The table below lists the volume per atom and formation energy of 8 crystals of space group Pm, all calculated with MACE-MPA-0 in MACE.

```
crystal,volume per atom (Å³),formation energy (eV/atom)
YAl3N4,12.4,-1.34
Zr2Si2GeSnN8,14.0,-0.70
Zn2Cd2Se3S,25.9,-0.67
Pd3PtSi4,14.8,-0.59
V4Ni4Si3Ge,12.4,-0.52
Pb2TeS,33.3,-0.44
Co3NiGe2,11.6,-0.19
Al2Ga2Sb3N,24.9,-0.09
```

In this table the volume per atom and the formation energy show no clear relation to each other. The 3 crystals that contain germanium have a mean volume per atom of 12.7 Å³, while the others average 22.3 Å³.